## Crystals of space group C2/m, computed volume per atom, density and density of states near the Fermi level

This table holds volume per atom, density and density of states near the Fermi level for 16 crystals of space group C2/m, all calculated in GPAW at the PBEsol level.

\begin{tabular}{lrrr}
\hline
crystal & volume per atom (Å³) & density (g/cm³) & DOS within 0.2 eV of the Fermi level (states/eV per atom) \\
\hline
Zn4Fe3 & 12.289 & 8.3 & 0.6 \\
TaWSi4 & 13.917 & 9.5 & 0.2 \\
Ga6FeMo & 14.618 & 8.1 & 0.5 \\
Al6Cu & 15.440 & 3.5 & 0.4 \\
AgMo7 & 15.462 & 10.5 & 0.7 \\
AlBP2 & 15.556 & 2.7 & 0.1 \\
Nb2Mo3 & 16.073 & 9.8 & 0.6 \\
Ta2W3 & 16.346 & 18.6 & 0.5 \\
TaNbW2 & 16.459 & 16.2 & 0.7 \\
MgCuS2 & 16.971 & 3.7 & 0.4 \\
BaNi2As2 & 19.422 & 6.9 & 0.7 \\
Hf3As4 & 21.308 & 9.3 & 0.2 \\
GeSn & 22.507 & 7.1 & 0.4 \\
Li3In2Bi2 & 23.115 & 6.9 & 0.3 \\
Cd4Te3Se & 25.664 & 7.4 & 0.4 \\
Bi & 32.330 & 10.7 & 0.5 \\
\hline
\end{tabular}

Volume per atom and density of states near the Fermi level show no clear relation in this table. With volume per atom of 15.440 Å³ and 15.462 Å³, Al6Cu and AgMo7 are near twins in that respect. In density of states near the Fermi level they differ: 0.4 states/eV per atom and 0.7 states/eV per atom. At the top of the volume per atom range is Bi with 32.330 Å³. At the bottom is Zn4Fe3 with 12.289 Å³.